**The formation energy and band gap of crystals that contain oxygen**

I ran LDA calculations in ABINIT 10.8.3 for 15 crystals that contain oxygen, and the table gives the formation energy and band gap that came out of them. The mean atomic mass is given by the formula and does not depend on the calculations.

```
crystal             formation energy (eV/atom)  band gap (eV)  mean atomic mass (u)
ZrO2 (rutile)                          -3.7504            3.6                  41.1
W3MoO12 (Cmmm)                         -2.4077            0.2                  52.5
Ba2ZrSnO6 (P4/mmm)                     -3.1274            3.6                  58.1
AlAgH2CO5 (Imma)                       -1.7829            2.5                  22.9
CO2 (P6_422)                           -0.9573            6.4                  14.7
Re3MoO12 (Cmmm)                        -2.0842            0.0                  52.9
Si2CO6 (C222)                          -2.4319            5.8                  18.2
HfSi2O6 (C222)                         -3.2802            4.8                  36.7
GaSiGeO6 (P2)                          -2.0220            0.0                  29.6
CO2 (P4_12_12)                         -1.2026            6.5                  14.7
Al2CO (P-6m2)                          -1.4027            1.9                  20.5
K2TaNbO6 (Fm-3m)                       -2.9893            1.8                  44.8
Si2CO6 (C2)                            -2.5018            6.3                  18.2
LiAgO (P6_3/mmc)                       -0.9012            0.0                  43.6
BaCO3 (R32)                            -2.4719            4.1                  39.5
```

If I take the 7 crystals that contain carbon, their band gaps average 4.8 eV. For the rest of the table the average is 1.8 eV. Crystals with a larger band gap mostly have a lower mean atomic mass. The tendency does not hold for Ba2ZrSnO6 and GaSiGeO6. The band gap of Ba2ZrSnO6 is 3.6 eV and that of GaSiGeO6 is 0.0 eV, but the mean atomic mass of Ba2ZrSnO6, 58.1 u, is higher than the 29.6 u of GaSiGeO6. A further exception is BaCO3. Its band gap is larger than that of Al2CO (4.1 eV against 1.9 eV), yet its mean atomic mass is higher (39.5 u against 20.5 u).

The band gaps here come from LDA, which usually gives values below the measured ones. Whether all of these crystals can be made is not something these calculations reveal, and some exist only on paper.